# Crystals of space group Pm: mean nearest-neighbour distance, density of states near the Fermi level, density and formation energy

This page collects mean nearest-neighbour distance, density of states near the Fermi level, density and formation energy for 11 crystals of space group Pm. All values come from PBE calculations in CP2K.

<table>
<tr><th>crystal</th><th>mean nearest-neighbour distance (Å)</th><th>DOS within 0.2 eV of the Fermi level (states/eV per atom)</th><th>density (g/cm³)</th><th>formation energy (eV/atom)</th></tr>
<tr><td>TiNbSiGe</td><td>2.558</td><td>0.59</td><td>6.28</td><td>-0.529</td></tr>
<tr><td>Zr2PtWSi4</td><td>2.531</td><td>0.39</td><td>8.39</td><td>-0.545</td></tr>
<tr><td>ZrTi2NbSi4</td><td>2.524</td><td>0.46</td><td>5.16</td><td>-0.764</td></tr>
<tr><td>Hf2PtWSi4</td><td>2.518</td><td>0.37</td><td>10.77</td><td>-0.461</td></tr>
<tr><td>HfTiV2Si4</td><td>2.478</td><td>0.64</td><td>6.24</td><td>-0.585</td></tr>
<tr><td>Ti3CoSi3Ge</td><td>2.464</td><td>0.61</td><td>5.15</td><td>-0.487</td></tr>
<tr><td>TaNb3P4</td><td>2.455</td><td>0.68</td><td>6.95</td><td>-0.404</td></tr>
<tr><td>Ni3PtSi2Pb2</td><td>2.436</td><td>0.38</td><td>10.38</td><td>-0.201</td></tr>
<tr><td>CoPd3Si2Ge2</td><td>2.415</td><td>0.30</td><td>7.95</td><td>-0.404</td></tr>
<tr><td>Co3PdSi3Ge</td><td>2.317</td><td>0.36</td><td>7.04</td><td>-0.379</td></tr>
<tr><td>Si5C3</td><td>1.842</td><td>0.13</td><td>2.86</td><td>0.268</td></tr>
</table>

For mean nearest-neighbour distance, the values run between 1.842 Å for Si5C3 and 2.558 Å for TiNbSiGe. As a rule, where the formation energy is higher, the mean nearest-neighbour distance is smaller. The tendency does not hold for TiNbSiGe and ZrTi2NbSi4. With -0.529 eV/atom against -0.764 eV/atom, TiNbSiGe has the higher formation energy, yet its mean nearest-neighbour distance (2.558 Å) is larger than that of ZrTi2NbSi4 (2.524 Å).